Below are calculated values of density, volume per atom, effective electron mass and band gap for 13 crystals of space group Cm. The calculations used PBEsol in GPAW 26.7.0.

| crystal | density (g/cm³) | volume per atom (Å³) | electron mass (mₑ) | band gap (eV) |
|---|---|---|---|---|
| Rb2Ge2I3Br3 | 4.20 | 36.99 | 0.10 | 0.437 |
| MnCd2Te3 | 5.69 | 32.22 | 0.14 | 1.062 |
| Mg2TeS | 3.16 | 27.35 | 0.24 | 1.931 |
| MnCdSe2 | 5.25 | 25.70 | 0.15 | 0.809 |
| Mg2ZnCdSeS3 | 3.63 | 22.96 | 0.19 | 1.979 |
| NaLiAs2Se4 | 4.60 | 22.35 | 0.12 | 0.528 |
| AlGa6As5P2 | 4.69 | 22.29 | 0.06 | 0.890 |
| SrTaPbBiO6 | 7.85 | 16.51 | 0.82 | 1.917 |
| Y2HfGeO7 | 5.45 | 14.99 | 0.48 | 4.323 |
| LuY2ScO6 | 5.93 | 13.82 | 1.51 | 3.906 |
| YScIn2N4 | 6.91 | 12.61 | 0.16 | 1.222 |
| Sc3AlInN5 | 5.29 | 10.89 | 0.50 | 1.111 |
| GeC7 | 4.55 | 7.15 | 0.41 | 1.184 |

The effective electron mass ranges from 0.06 mₑ for AlGa6As5P2 to 1.51 mₑ for LuY2ScO6. A larger effective electron mass usually goes with a larger band gap here. This is a tendency, not a strict rule. Sc3AlInN5 and Mg2ZnCdSeS3 do not fit the tendency. The effective electron mass is 0.50 mₑ for Sc3AlInN5 and 0.19 mₑ for Mg2ZnCdSeS3. The band gap is 1.111 eV for Sc3AlInN5 and 1.979 eV for Mg2ZnCdSeS3, so the band gap of Sc3AlInN5 is smaller. Split the table into the 3 crystals that contain oxygen and the rest. The mean effective electron mass is 0.94 mₑ for the first group and 0.21 mₑ for the second.

As a rule, PBEsol underestimates band gaps compared with measurement.